### Density of states near the Fermi level and defect formation energy computed for point defects in crystals that contain chromium

The density of states near the Fermi level and defect formation energy given below for 15 point defects in crystals that contain chromium come from calculations with PBEsol in VASP.

| crystal | crystal structure | defect | DOS within 0.4 eV of the Fermi level (states/eV per atom) | defect formation energy (eV) |
|---|---|---|---|---|
| Cr2Tl | I4/mmm | Tl-on-Cr antisite, cell of 27 atoms | 0.94 | 3.42 |
| Cr3Se4 | P-1 | Se vacancy (4-fold site), cell of 27 atoms | 0.48 | 1.78 |
| Cr3Si | Pm-3n | Cr-on-Si antisite, cell of 32 atoms | 0.77 | 2.90 |
| Cr5Te8 | C2/m | Cr interstitial, cell of 27 atoms | 0.46 | 0.94 |
| Zn3CrAs2Cl2 | Cmm2 | As vacancy, cell of 31 atoms | 0.22 | 1.60 |
| ThCr2Si2 | I4/mmm | H interstitial, cell of 26 atoms | 0.83 | 0.08 |
| TaCr2 | P6_3/mmc | Cr vacancy (site 1 of 2), cell of 35 atoms | 0.98 | 2.90 |
| CrWB8 | C2/m | O interstitial, cell of 31 atoms | 0.15 | 1.61 |
| VCrO3 | R3c | V vacancy, cell of 39 atoms | 0.45 | 3.32 |
| CrMo3N4 | P-6m2 | Mo vacancy (site 1 of 2), cell of 31 atoms | 0.51 | 1.59 |
| CrMoN2 | Pmm2 | Cr vacancy, cell of 31 atoms | 0.54 | 1.07 |
| CrFeB4 | P-6m2 | Cr-on-Fe antisite, cell of 24 atoms | 0.46 | 0.10 |
| Cr2FeO4 | spinel | Li interstitial, cell of 29 atoms | 0.26 | −0.11 |
| CrAu7 | Fm-3m | Au vacancy (next to 12 Au), cell of 31 atoms | 0.36 | 0.51 |
| CrMoCN | P-6m2 | Mo vacancy, cell of 31 atoms | 0.38 | 3.14 |

- We see no clear connection between the defect formation energy and the density of states near the Fermi level among these crystals.
- Although the defect formation energy is almost identical for the O interstitial in CrWB8 (1.61 eV) and the Mo vacancy in CrMo3N4 (1.59 eV), the density of states near the Fermi level is 0.15 states/eV per atom for the former and 0.51 states/eV per atom for the latter.
- The Cr vacancy in TaCr2 stands out with the highest density of states near the Fermi level, 0.98 states/eV per atom, whereas the lowest value, 0.15 states/eV per atom, is found for the O interstitial in CrWB8.

The defect energies refer to neutral defects, with atoms exchanged with the pure elements.